# Elastic constant C13, Poisson's ratio and mean nearest-neighbour distance for a set of crystals of space group P6_3/mmc

Calculations with MACE-MPA-0+D3(BJ) in MACE 0.3.16 were carried out for 8 crystals of space group P6_3/mmc. The table gives the resulting elastic constant C13, Poisson's ratio and mean nearest-neighbour distance.

```
crystal  C13 (GPa)  Poisson's ratio  mean nearest-neighbour distance (Å)
Cs3AgO        4.00           0.1974                                3.038
RbZnCl3       8.27           0.3606                                2.671
RbNiCl3      10.03           0.3010                                2.618
InTe         10.63           0.2786                                2.814
InS          10.69           0.2431                                2.532
InSe         11.87           0.2944                                2.660
NaAgCO3      26.18           0.3777                                1.697
ScAlO3      141.48           0.2760                                1.916
```

The elastic constant C13 ranges from 4.00 GPa for Cs3AgO to 141.48 GPa for ScAlO3. On the whole, the elastic constant C13 is lower where the mean nearest-neighbour distance is larger, though the tendency is not strict. The tendency does not hold for InTe and RbZnCl3. Although the mean nearest-neighbour distance of InTe is larger (2.814 Å, compared with 2.671 Å), its elastic constant C13 of 10.63 GPa is higher than the 8.27 GPa of RbZnCl3. The elastic constant C13 is not monotonic in the series InS 10.69 GPa, InSe 11.87 GPa, InTe 10.63 GPa, in which one element descends through its group.